# Computed mean nearest-neighbour distance, Young's modulus, longitudinal speed of sound and transverse speed of sound, crystals of space group Fm-3m

Listed below are 15 crystals of space group Fm-3m with their mean nearest-neighbour distance, Young's modulus, longitudinal speed of sound and transverse speed of sound. All values were calculated with PBE, using GPAW.

| crystal | mean nearest-neighbour distance (Å) | Young's modulus (GPa) | longitudinal speed of sound (km/s) | transverse speed of sound (km/s) |
|---|---|---|---|---|
| Rb2SeBr6 | 2.881 | 12.82 | 2.077 | 1.151 |
| Cs2GaAgF6 | 2.264 | 27.36 | 3.257 | 1.390 |
| Sr7Ca | 4.218 | 15.85 | 2.854 | 1.550 |
| Cs2GaTlF6 | 2.306 | 34.19 | 3.115 | 1.552 |
| Cu6AuPt | 2.661 | 153.77 | 4.375 | 2.188 |
| NbW3 | 2.777 | 313.56 | 5.149 | 2.719 |
| Ba2NbBiO6 | 2.245 | 138.72 | 5.326 | 2.773 |
| CrW3 | 2.696 | 353.26 | 5.318 | 2.866 |
| Mg7Ta | 3.098 | 74.92 | 5.151 | 2.931 |
| Ba2TiTaO6 | 2.208 | 247.32 | 6.359 | 3.685 |
| Ba2ZrTiO6 | 2.200 | 244.29 | 6.909 | 4.038 |
| CaTa2O6 | 2.075 | 275.10 | 7.234 | 4.039 |
| Sr2TiSnO6 | 2.151 | 235.09 | 7.113 | 4.102 |
| SrTi2SnO6 | 2.136 | 244.41 | 7.490 | 4.237 |
| CaV2O6 | 1.959 | 266.59 | 9.336 | 5.302 |

- Sr7Ca has the largest mean nearest-neighbour distance in the table, at 4.218 Å, and CaV2O6 the smallest, at 1.959 Å.
- As a rule, though with exceptions, a crystal with a larger mean nearest-neighbour distance here has a lower longitudinal speed of sound.
- Mg7Ta and Cs2GaTlF6 are an exception. The mean nearest-neighbour distance of Mg7Ta, 3.098 Å, exceeds that of Cs2GaTlF6, 2.306 Å, yet the longitudinal speed of sound of Mg7Ta is higher: 5.151 km/s against 3.115 km/s.
- CrW3 is another exception. It has the larger mean nearest-neighbour distance (2.696 Å against 2.264 Å for Cs2GaAgF6), yet its longitudinal speed of sound is higher, at 5.318 km/s against 3.257 km/s.